Calculated volume per atom, Fermi velocity and density of crystals of three elements

Using optB88-vdW as implemented in CP2K, the volume per atom, Fermi velocity and density were calculated for 11 crystals of three elements. The results are shown below.

\begin{tabular}{lrrrr}
\hline
crystal & structure & volume per atom (Å³) & mean Fermi velocity (×10⁵ m/s) & density (g/cm³) \\
\hline
TaVMo & P3m1 & 15.828 & 4.036 & 11.5 \\
YIrC2 & Amm2 & 13.646 & 4.115 & 9.3 \\
CuSbSe2 & R3m & 27.029 & 3.754 & 5.3 \\
CaLa2Sc & P-3m1 & 35.188 & 1.888 & 4.3 \\
Al2NiRu & Heusler & 12.844 & 4.371 & 6.9 \\
In2PN & P-6m2 & 25.723 & 2.180 & 4.4 \\
TiMoGe2 & P-6m2 & 16.499 & 3.422 & 7.3 \\
ZrTiSi2 & Pmmm & 16.707 & 4.001 & 4.9 \\
Li2AlAg & F-43m & 15.897 & 10.000 & 3.9 \\
TlAuSe2 & I-4m2 & 26.780 & 3.682 & 8.7 \\
TiMoC2 & R-3m & 10.241 & 5.108 & 6.8 \\
\hline
\end{tabular}

In this set, no crystal has a Fermi velocity above that of Li2AlAg (10.000 ×10⁵ m/s), and none has one below that of CaLa2Sc (1.888 ×10⁵ m/s). If we order the crystals by volume per atom, the Fermi velocity mostly falls along the list. Not every pair follows this. Although CuSbSe2 has a larger volume per atom than In2PN (27.029 Å³ against 25.723 Å³), its Fermi velocity is higher (3.754 ×10⁵ m/s against 2.180 ×10⁵ m/s).